# Computed substitution energy, density of states near the Fermi level and change in volume per atom for a set of point defects in crystals that contain silicon

Listed below are the substitution energy, density of states near the Fermi level and change in volume per atom of 9 point defects in crystals that contain silicon, each of them calculated at the PBEsol level with the unnamed plane-wave code.

```
crystal     crystal structure                      defect  substitution energy (eV)  DOS within 0.4 eV of the Fermi level (states/eV per atom)  change in volume (%)
Ta2Si                  I4/mcm  Au-doped, cell of 24 atoms                       2.0                                                       0.60                 1.682
ZrTiSi2Ge2                 C2  Cu-doped, cell of 36 atoms                       1.4                                                       0.43                 0.249
W4Si7Ge                  Amm2  Zn-doped, cell of 36 atoms                       0.9                                                       0.22                 0.329
TiNiSi2                  Pmmm  Zn-doped, cell of 32 atoms                       0.8                                                       0.47                 1.698
ZrHfTi2Si4                P-1  Ga-doped, cell of 32 atoms                       0.5                                                       0.37                 0.532
Pt2Si                    P31m  Ni-doped, cell of 27 atoms                       0.2                                                       0.21                -0.970
Sc4Ir7Si6               Im-3m  Hf-doped, cell of 34 atoms                       0.1                                                       0.42                 0.075
AlCo2Si2                P-3m1  Ni-doped, cell of 45 atoms                       0.0                                                       0.31                 0.184
TaWSi4                   Cmmm  Ti-doped, cell of 36 atoms                      -0.2                                                       0.26                -0.331
```

Of all the crystals listed, Zn-doped TiNiSi2 shows the largest change in volume per atom (1.698 %), while the smallest change in volume per atom belongs to Ni-doped Pt2Si (-0.970 %). Looking across the table, the density of states near the Fermi level is mostly higher where the change in volume per atom is larger, even if this does not hold for every pair of crystals. An exception can be seen in Zn-doped W4Si7Ge compared with Hf-doped Sc4Ir7Si6, since Zn-doped W4Si7Ge has a larger change in volume per atom (0.329 % as opposed to 0.075 %) but a lower density of states near the Fermi level (0.22 states/eV per atom as opposed to 0.42 states/eV per atom).